Crystals of space group Immm compared by density and formation energy

Calculations with PET-OMat-S in UPET 0.3.1 provide the density and formation energy of the 14 crystals of space group Immm shown in the table below.

```
crystal     density (g/cm³)  formation energy (eV/atom)
ZrHf2C3               10.55                      -0.974
Hf2Ti3N5               8.99                      -1.778
Zn3Se2S                5.77                      -0.427
NbPSe                  6.33                      -0.730
Sc6GaInN8              5.09                      -1.412
NiW2B2                14.25                      -0.425
TiSi2                  4.04                      -0.391
NiCuPd2Sn2             9.45                      -0.269
NiCu2                  9.05                       0.018
ZrTi6MoS16             3.40                      -1.098
Hf3Ti2N5              10.65                      -1.785
YSc4N5                 4.61                      -1.895
Ti3Nb2N5               6.50                      -1.440
AlMo3                  8.41                      -0.097
```

NiW2B2 stands at the upper end of the range, with a density of 14.25 g/cm³, and ZrTi6MoS16 at the lower end, with 3.40 g/cm³. No clear relation between the formation energy and the density is evident in this table. Although the formation energy of Zn3Se2S (-0.427 eV/atom) is close to that of NiW2B2 (-0.425 eV/atom), their density differs markedly: 5.77 g/cm³ against 14.25 g/cm³.

Calculations of this kind do not establish whether all of these crystals can be made, and some of them exist only on paper.